Table of films that contain indium with their work function, density of states near the Fermi level and surface energy

Below you'll find work function, density of states near the Fermi level and surface energy for 7 films that contain indium. These are calculated values (PBEsol, run in GPAW).

| crystal | crystal structure | film | work function (eV) | DOS within 0.2 eV of the Fermi level (states/eV per atom) | surface energy (J/m²) |
|---|---|---|---|---|---|
| InAu2Sb(100) | Pmmn | 6.5 Å | 4.612 | 0.34 | 0.763 |
| Li2InAg(110) | F-43m | 6.9 Å | 3.821 | 0.44 | 0.867 |
| In3Au2Sn(11-20) | R3m | 4.6 Å | 4.308 | 0.49 | 0.693 |
| InAu2SnBi2(11-20) | R3m | 9.4 Å | 4.307 | 0.52 | 0.551 |
| LuYInNi2(010) | Amm2 | 7.7 Å | 3.672 | 0.79 | 1.557 |
| In3Ni2(10-10) | P-3m1 | 3.8 Å | 4.304 | 0.89 | 1.437 |
| Y2In(10-10) | P6_3/mmc | 18.5 Å | 3.549 | 1.12 | 1.203 |

Of all the crystals listed, InAu2Sb(100) has the largest work function and Y2In(10-10) the smallest work function: 4.612 eV and 3.549 eV, respectively. The density of states near the Fermi level and the work function tend to move in opposite directions here. Where the density of states near the Fermi level is higher, the work function is usually smaller. InAu2SnBi2(11-20) and Li2InAg(110) go against it. The density of states near the Fermi level of InAu2SnBi2(11-20) is higher than that of Li2InAg(110) (0.52 states/eV per atom and 0.44 states/eV per atom), but the work function of InAu2SnBi2(11-20) is larger: 4.307 eV compared with 3.821 eV. For the 3 crystals that contain gold, the mean work function is 4.409 eV. For all the others it is 3.837 eV.